Films that contain nitrogen: calculated minimum direct gap, electron affinity and ionisation energy

Calculated minimum direct gap, electron affinity and ionisation energy are given below for 11 films that contain nitrogen. All values were obtained with optB88-vdW using CP2K 2026.2. All structures used here had previously been relaxed with PBEsol.

| crystal | crystal structure | film | minimum direct gap (eV) | electron affinity (eV) | ionisation energy (eV) |
|---|---|---|---|---|---|
| Al3In2B5N10(11-20) | – | 7 Å, In at the surface | 0.9 | 3.65 | 4.351 |
| YSc3InN5(010) | Imm2 | 6.9 Å | 0.9 | 3.24 | 3.998 |
| ScGaN2(10-10) | R-3m | 5.4 Å | 0.9 | 2.93 | 3.859 |
| Sc2AlIn2N5(010) | Imm2 | 6.8 Å | 1.0 | 3.45 | 4.440 |
| Al3GaIn2N6(10-10) | – | 9 Å, In at the surface | 1.2 | 4.22 | 5.414 |
| Y4InN5(010) | Immm | 4.8 Å | 1.3 | 2.36 | 3.608 |
| ScAlN2(11-20) | R-3m | 9.1 Å | 1.3 | 3.11 | 4.079 |
| AlBN2(010) | Cm | 4.1 Å | 1.6 | 3.71 | 5.082 |
| Sc2Al3B5N10(11-20) | – | 7 Å, Sc at the surface | 1.9 | 1.68 | 3.591 |
| Si3N4(0001) | P6_3/m | 5.8 Å | 2.3 | 4.14 | 6.435 |
| Al3GaB2N6(10-10) | – | 9 Å, B at the surface | 3.4 | 3.15 | 6.501 |

In terms of electron affinity, Al3GaIn2N6(10-10) comes top with 4.22 eV and Sc2Al3B5N10(11-20) bottom with 1.68 eV. On the whole, the ionisation energy tends to be higher where the electron affinity is larger. Compare Al3In2B5N10(11-20) and Al3GaB2N6(10-10): the electron affinity is larger for Al3In2B5N10(11-20) (3.65 eV as opposed to 3.15 eV), yet the ionisation energy of Al3In2B5N10(11-20) is lower, at 4.351 eV against 6.501 eV. With nearly identical electron affinity (3.11 eV for ScAlN2(11-20), 3.15 eV for Al3GaB2N6(10-10)), the two crystals still show a clear difference in ionisation energy: 4.079 eV and 6.501 eV respectively.